**Crystals that contain fluorine: maximum zone-centre phonon frequency without LO shift and mean nearest-neighbour distance**

Let us work through a set of 16 crystals that contain fluorine. Their maximum zone-centre phonon frequency without LO shift and mean nearest-neighbour distance were calculated with SevenNet 0.13.0 at the SevenNet-0 level and are listed below. The mean atomic mass listed here follows from the formula and does not depend on the calculations.

```
crystal	structure	max. phonon at Γ, no LO shift (cm⁻¹)	mean atomic mass (u)	mean nearest-neighbour distance (Å)
Pb2SbF	P4/mmm	88	138.8	2.797
Hg2IF	I4mm	374	136.8	2.390
YTaN2F2	P-4m2	604	56.0	2.103
InBiOF5	C2/m	560	54.3	2.166
Y4P3F3	P2/m	472	50.6	2.350
ScTaN2F2	P-4m2	629	48.7	2.014
InCuF4	R-3m	380	42.4	2.206
Cu2SnF6	P-31m	391	40.0	2.100
K2TeBrF6	Fm-3m	415	40.0	2.416
Ca3PbF8	Pm-3m	372	40.0	2.420
LiAgF2	P4/mmm	352	38.2	2.322
RbMgCuF4	P4/mmm	519	35.6	2.175
MgZnFe2F10	C2	588	28.0	1.943
MgZnF4	I4_1/amd	439	27.6	2.168
Na2AlNiF7	Imma	566	24.1	1.954
Ca2BeF6	Immm	474	22.6	1.932
```

Reading down the maximum zone-centre phonon frequency without LO shift column, ScTaN2F2 has the highest value at 629 cm⁻¹, and Pb2SbF has the lowest at 88 cm⁻¹. Comparing the columns, crystals with a higher maximum zone-centre phonon frequency without LO shift mostly have a smaller mean nearest-neighbour distance. Compare YTaN2F2 and Ca2BeF6. YTaN2F2 has the higher maximum zone-centre phonon frequency without LO shift, 604 cm⁻¹ against 474 cm⁻¹. But its mean nearest-neighbour distance, 2.103 Å, is larger than the 1.932 Å of Ca2BeF6. Calculations like these do not show whether all of these crystals can be made, and some of them exist only on paper.